Listed: shear modulus and transverse speed of sound of 8 crystals that contain hafnium. All values were calculated with MACE-MPA-0 in MACE 0.3.16.

<table>
<tr><th>crystal</th><th>shear modulus (GPa)</th><th>transverse speed of sound (km/s)</th></tr>
<tr><td>Hf2GeC (Imm2)</td><td>56</td><td>2.150</td></tr>
<tr><td>Y2HfGeO7 (Cm)</td><td>36</td><td>2.614</td></tr>
<tr><td>Hf5GeN8 (F-43m)</td><td>95</td><td>3.078</td></tr>
<tr><td>ZrHf2SnO8 (P1)</td><td>83</td><td>3.230</td></tr>
<tr><td>HfNb3O8 (Pmmm)</td><td>72</td><td>3.316</td></tr>
<tr><td>HfGeO4 (Pmmm)</td><td>97</td><td>3.558</td></tr>
<tr><td>Y4Hf2TiSnO14 (C2/m)</td><td>99</td><td>3.910</td></tr>
<tr><td>Zr6HfTaSi8 (Pm)</td><td>105</td><td>3.915</td></tr>
</table>

Of all entries, the transverse speed of sound is highest for Zr6HfTaSi8, at 3.915 km/s, and lowest for Hf2GeC, at 2.150 km/s. A higher shear modulus tends to go with a higher transverse speed of sound, though not in every case.

An exception is Hf5GeN8: its shear modulus is higher than that of HfNb3O8 (95 GPa against 72 GPa), yet its transverse speed of sound is lower (3.078 km/s against 3.316 km/s). A mean transverse speed of sound of 2.850 km/s is found for the 4 crystals that contain germanium, against 3.593 km/s for the rest.